# Calculated maximum zone-centre phonon frequency without LO shift, longitudinal speed of sound, density and Young's modulus for crystals that contain tantalum

Here we compare maximum zone-centre phonon frequency without LO shift, longitudinal speed of sound, density and Young's modulus for 10 crystals that contain tantalum. The values come from calculations with PET-OMAD-S, run in UPET.

| crystal | structure | max. phonon at Γ, no LO shift (cm⁻¹) | longitudinal speed of sound (km/s) | density (g/cm³) | Young's modulus (GPa) |
|---|---|---|---|---|---|
| Ta2Nb3As5 | R-3m | 284.9 | 4.77 | 9.40 | 125.55 |
| Ti2TaNbSi4 | Pmmm | 395.3 | 5.82 | 6.68 | 155.53 |
| Ta3InC | Pm-3m | 704.6 | 4.45 | 14.06 | 157.51 |
| TiTaAl2 | Pmmm | 327.0 | 5.47 | 7.33 | 174.24 |
| TaNbSbAs | Imm2 | 273.3 | 4.95 | 10.32 | 189.65 |
| Ta2P3 | Pnma | 412.9 | 5.22 | 9.73 | 196.55 |
| Ta6AlSnC4 | P-6m2 | 643.4 | 4.99 | 13.16 | 239.49 |
| Ta5NbC3 | P31m | 688.6 | 5.10 | 13.99 | 272.21 |
| Ta5Nb3C8 | R3m | 690.7 | 6.35 | 12.10 | 377.26 |
| Ta5NbN6 | Pmm2 | 597.0 | 6.41 | 14.07 | 492.43 |

There is a tendency here. Crystals with a higher density mostly show a higher maximum zone-centre phonon frequency without LO shift too. TaNbSbAs goes against this. Its density is higher than that of Ti2TaNbSi4, 10.32 g/cm³ against 6.68 g/cm³. Yet its maximum zone-centre phonon frequency without LO shift is lower: 273.3 cm⁻¹ against 395.3 cm⁻¹. Ta5NbN6 and Ta5Nb3C8 also break the pattern. Ta5NbN6 has the higher density, 14.07 g/cm³ against 12.10 g/cm³. Yet its maximum zone-centre phonon frequency without LO shift is lower: 597.0 cm⁻¹ against 690.7 cm⁻¹. Split the table in two. The 4 crystals that contain carbon average 681.8 cm⁻¹ in maximum zone-centre phonon frequency without LO shift, the others 381.7 cm⁻¹.